Calculated band gap and mean nearest-neighbour distance for crystals that contain fluorine

This table covers band gap and mean nearest-neighbour distance for 7 crystals that contain fluorine. The numbers come from calculations. They were run in GPAW with PBEsol.

| crystal | band gap (eV) | mean nearest-neighbour distance (Å) |
|---|---|---|
| CuAsF4 (Cmmm) | 0.0 | 2.083 |
| AgF (CsCl type) | 0.0 | 2.561 |
| K2IrF6 (P-3m1) | 0.0 | 2.133 |
| K2WOF4 (Cmcm) | 0.6 | 2.134 |
| NiPtF6 (R-3) | 1.0 | 1.955 |
| PbF3 (Fm-3m) | 1.8 | 2.124 |
| ZrNF (P-43m) | 2.5 | 2.173 |

The mean nearest-neighbour distance of K2WOF4 is 2.134 Å. The mean nearest-neighbour distance of PbF3 is 2.124 Å, nearly the same. The band gap is 0.6 eV for K2WOF4 and 1.8 eV for PbF3. The mean nearest-neighbour distance and the band gap show no clear relation in this table.

PBEsol tends to underestimate band gaps. Measured values are usually larger.